Computed formation energy and lattice parameter a for a set of crystals of space group Pm-3m that contain selenium

The table below lists the formation energy and lattice parameter a of 9 crystals of space group Pm-3m that contain selenium, all calculated with AM05 in VASP 6.6.1.

```
crystal,formation energy (eV/atom),a (Å)
SnPb3Se4,-0.497,6.0876
Pb4Se3S,-0.529,6.0680
Sn3PbSe4,-0.443,6.0010
Sn4Se3S,-0.416,5.9100
AlIn3Se4,-0.370,5.7398
Hg4Se3S,-0.052,5.6390
Cd4Se3S,-0.444,5.5954
Al3InSe4,-0.351,5.5235
Ge4Se3S,-0.211,5.5191
```

On the whole, the lattice parameter a runs against the formation energy, with crystals of higher formation energy mostly showing a smaller lattice parameter a. A counterexample is provided by Sn4Se3S, whose formation energy of −0.416 eV/atom is higher than the −0.444 eV/atom of Cd4Se3S, while its lattice parameter a of 5.9100 Å is larger than that of Cd4Se3S, which is 5.5954 Å.

Likewise, Hg4Se3S does not follow the tendency when set beside Al3InSe4. Its formation energy of −0.052 eV/atom is higher than the −0.351 eV/atom of Al3InSe4, while its lattice parameter a, at 5.6390 Å, is larger than the 5.5235 Å of Al3InSe4. Separating the table into the 3 crystals that contain lead and the rest gives mean values of the formation energy of −0.490 eV/atom and −0.307 eV/atom respectively. The formation energy decreases monotonically along Ge4Se3S −0.211 eV/atom, Sn4Se3S −0.416 eV/atom, Pb4Se3S −0.529 eV/atom, in which one element is replaced by the next heavier member of its group. Among all entries, the highest formation energy is found for Hg4Se3S and the lowest formation energy for Pb4Se3S, with values of −0.052 eV/atom and −0.529 eV/atom respectively.